What follows is a table of Young's modulus and volume per atom for 7 crystals with the rock-salt structure, computed with RPBE in GPAW 26.7.0. Measured volumes are usually a little smaller than those from RPBE, so the calculated densities are slightly low.

\begin{tabular}{lrr}
\hline
crystal & Young's modulus (GPa) & volume per atom (Å³) \\
\hline
GaP & 80.3 & 17.7 \\
LaBi & 62.5 & 38.0 \\
AlP & 131.0 & 16.6 \\
LaP & 106.3 & 28.4 \\
InN & 224.7 & 13.3 \\
ScN & 359.5 & 11.7 \\
InAs & 65.0 & 24.3 \\
\hline
\end{tabular}

By and large, the volume per atom is smaller for crystals whose Young's modulus is higher. An exception shows up with LaP, whose Young's modulus of 106.3 GPa is higher than that of GaP (80.3 GPa). Its volume per atom, 28.4 Å³, is nonetheless larger than the 17.7 Å³ of GaP. ScN has the highest Young's modulus here (359.5 GPa), and LaBi the lowest (62.5 GPa).